**Computed band gap, electron affinity and ionisation energy for a set of single layers**

For 6 single layers, the band gap, electron affinity and ionisation energy were calculated with HSEsol, using VASP. The table collects the results. The geometries are those obtained by relaxing each crystal with r2SCAN+rVV10.

| crystal | band gap (eV) | electron affinity (eV) | ionisation energy (eV) |
|---|---|---|---|
| PbBi2Te4 | 1.420 | 4.42 | 5.8 |
| PbIF | 3.089 | 4.10 | 7.2 |
| CoC2S2N2 | 1.776 | 4.05 | 5.8 |
| SnPS3 | 2.273 | 3.96 | 6.2 |
| WMoSe4 | 1.955 | 3.75 | 5.7 |
| BN | 5.714 | 0.94 | 6.6 |

BN has the largest band gap in the table, 5.714 eV, and PbBi2Te4 has the smallest, at 1.420 eV. The band gap and the ionisation energy tend to rise together: a larger band gap usually comes with a higher ionisation energy. Compare WMoSe4 with PbBi2Te4: a larger band gap for WMoSe4 (1.955 eV against 1.420 eV) comes with a lower ionisation energy (5.7 eV against 5.8 eV).